**Density of states near the Fermi level, mean nearest-neighbour distance and work function of films with (0001) faces that contain silver**

This table contains 8 films with (0001) faces that contain silver together with their density of states near the Fermi level, mean nearest-neighbour distance and work function, each calculated with PBEsol as implemented in Quantum ESPRESSO.

| crystal | crystal structure | film | DOS within 0.2 eV of the Fermi level (states/eV per atom) | mean nearest-neighbour distance (Å) | work function (eV) |
|---|---|---|---|---|---|
| AgAu2(0001) | – | 7 Å, Au at the surface | 0.302 | 2.85 | 4.995 |
| Ag(0001) | R-3m | 14.2 Å | 0.290 | 2.85 | 4.638 |
| CdAg3(0001) | P6_3/mmc | 7.1 Å | 0.319 | 2.89 | 4.502 |
| Ti3Ag(0001) | P6_3/mmc | 7.2 Å | 1.851 | 2.79 | 4.373 |
| InAg2(0001) | – | 8 Å, Ag at the surface | 0.360 | 2.83 | 4.280 |
| In3Ag2(0001) | P-3m1 | 11.7 Å | 0.404 | 2.86 | 4.087 |
| LiAg(0001) | – | 10 Å, Ag at the surface | 0.362 | 2.67 | 4.065 |
| TiAg(0001) | – | 9 Å, Ag at the surface | 1.068 | 2.78 | 3.953 |

Among the listed crystals, the density of states near the Fermi level is highest for Ti3Ag(0001) (1.851 states/eV per atom) and lowest for Ag(0001) (0.290 states/eV per atom). With some exceptions, the crystals with a larger work function are those with a lower density of states near the Fermi level. Although the work function of Ti3Ag(0001) (4.373 eV) is larger than that of LiAg(0001) (4.065 eV), the density of states near the Fermi level of Ti3Ag(0001) (1.851 states/eV per atom) is higher than that of LiAg(0001) (0.362 states/eV per atom).